### Sheets that contain zirconium: band gap, mean nearest-neighbour distance and energy above the bulk

The following data cover 18 sheets that contain zirconium. Their band gap, mean nearest-neighbour distance and energy above the bulk were calculated with LDA, using SIESTA 5.4.2.

```
crystal             form  band gap (eV)  mean nearest-neighbour distance (Å)  energy above the bulk (J/m²)
ZrTiTe4         2 layers          0.000                                 2.78                         0.430
ZrTiTe2Se2      2 layers          0.000                                 2.64                         0.350
ZrHfSe4         2 layers          0.253                                 2.65                         0.321
ZrSnS4          2 layers          0.000                                 2.54                         0.319
ZrS2            3 layers          0.762                                 2.54                         0.309
ZrHfTeSe3   single layer          0.000                                 2.68                         0.304
ZrTeSe          3 layers          0.000                                 2.73                         0.299
ZrSn3S8     single layer          0.511                                 2.56                         0.290
ZrSe2           2 layers          0.277                                 2.67                         0.285
Zr2HfSe6    single layer          0.403                                 2.65                         0.271
ZrSnTe2Se2  single layer          0.000                                 2.77                         0.261
ZrHfS4          4 layers          0.719                                 2.52                         0.258
ZrBrN       single layer          1.698                                 2.32                         0.226
ZrSn2S6         2 layers          0.647                                 2.56                         0.226
ZrSeS2      single layer          0.356                                 2.41                         0.222
ZrIN            2 layers          1.102                                 2.39                         0.219
ZrSnSe2S2       2 layers          0.000                                 2.57                         0.207
Zr2BrN2Cl       3 layers          1.099                                 2.34                         0.164
```

The mean nearest-neighbour distances and band gaps broadly run in opposite directions: crystals with a larger mean nearest-neighbour distance mostly show a smaller band gap. Compare Zr2HfSe6 with ZrSnS4: the mean nearest-neighbour distance is 2.65 Å for Zr2HfSe6 and 2.54 Å for ZrSnS4, so larger for Zr2HfSe6, whereas the band gap of Zr2HfSe6, 0.403 eV, is larger than that of ZrSnS4, 0.000 eV.